So far I have finished 8 crystals of space group I-4m2. The table shows their formation energy and volume per atom, all calculated with LDA in VASP.

| crystal | formation energy (eV/atom) | volume per atom (Å³) |
|---|---|---|
| ZrHfSi2O8 | -3.6066 | 10.6 |
| HfWO4 | -2.9030 | 12.0 |
| LaNbGe2O8 | -2.6168 | 12.4 |
| AlIn6P7 | -0.2658 | 24.1 |
| PbBi2Te4 | -0.1295 | 34.5 |
| SnBi2Te4 | -0.1204 | 33.6 |
| GeBi2Te4 | -0.0430 | 31.9 |
| Si2Ge3C | 0.3881 | 17.6 |

On the whole, a higher formation energy is mostly found in the crystals whose volume per atom is larger. The trend does not hold for PbBi2Te4 and Si2Ge3C. Although the volume per atom of PbBi2Te4 is larger (34.5 Å³ compared with 17.6 Å³), its formation energy of -0.1295 eV/atom is lower than the 0.3881 eV/atom of Si2Ge3C. For the 3 entries that contain tellurium, I get a mean volume per atom of 33.3 Å³. The other crystals give a mean of 15.3 Å³.